Each row gives one of 9 crystals that contain yttrium, with the density, effective electron mass and band gap calculated with r2SCAN in the unnamed code.

| crystal | structure | density (g/cm³) | electron mass (mₑ) | band gap (eV) |
|---|---|---|---|---|
| YScAl2O6 | R32 | 4.824 | 4.75 | 4.577 |
| La2Lu2Y2O9 | P3m1 | 7.404 | 1.95 | 4.040 |
| YScAg2S4 | Cmm2 | 4.823 | 1.08 | 1.266 |
| La3YAl4O12 | Im-3m | 6.285 | 0.54 | 3.851 |
| YSc2GaN4 | I4/mmm | 5.326 | 0.34 | 0.900 |
| YMg2TaO6 | P4/mmm | 4.963 | 0.31 | 1.099 |
| Y2ScAlN4 | R3m | 5.196 | 0.28 | 0.642 |
| Y2Sc5GaN8 | P4/mmm | 5.026 | 0.27 | 0.565 |
| Y7ScIn4N12 | I4/mmm | 6.490 | 0.12 | 0.524 |

Where the effective electron mass is larger, the band gap is usually larger as well. One exception is YScAg2S4. It has a larger effective electron mass than La3YAl4O12, 1.08 mₑ against 0.54 mₑ, but a smaller band gap, 1.266 eV against 3.851 eV.

The effective electron mass ranges from 0.12 mₑ for Y7ScIn4N12 to 4.75 mₑ for YScAl2O6. The 4 crystals that contain nitrogen have a mean effective electron mass of 0.25 mₑ. The others average 1.73 mₑ.